The table below lists the band gaps of 10 crystals of space group Amm2, as calculated with HSEsol in the unnamed plane-wave code. The geometries were not optimised in this step, having previously been relaxed with r2SCAN. The column of mean atomic mass is obtained from the formula of each crystal rather than from the calculations.

| crystal | mean atomic mass (u) | band gap (eV) |
|---|---|---|
| TaWSi2Ge2 | 94 | 0.00 |
| WMoSi2Ge2 | 80 | 0.00 |
| VWSi2Ge2 | 73 | 0.00 |
| Al2In2As3P | 67 | 1.58 |
| Ba2TiPbO6 | 63 | 1.55 |
| Ga3InAsP3 | 61 | 1.65 |
| Ta3VO10 | 54 | 3.36 |
| Sr2HfTiO6 | 50 | 4.22 |
| Zr2HfGeO8 | 47 | 4.18 |
| Zr2HfTiO8 | 45 | 4.37 |

In general, the band gap decreases as the mean atomic mass increases, although the correspondence is not strict. One departure concerns Al2In2As3P and Ba2TiPbO6. With a mean atomic mass of 67 u, Al2In2As3P exceeds Ba2TiPbO6 (63 u), while its band gap, at 1.58 eV, is larger than that of Ba2TiPbO6, at 1.55 eV. Separating out the 3 crystals that contain hafnium gives a mean band gap of 4.26 eV for this group and 1.16 eV for the others.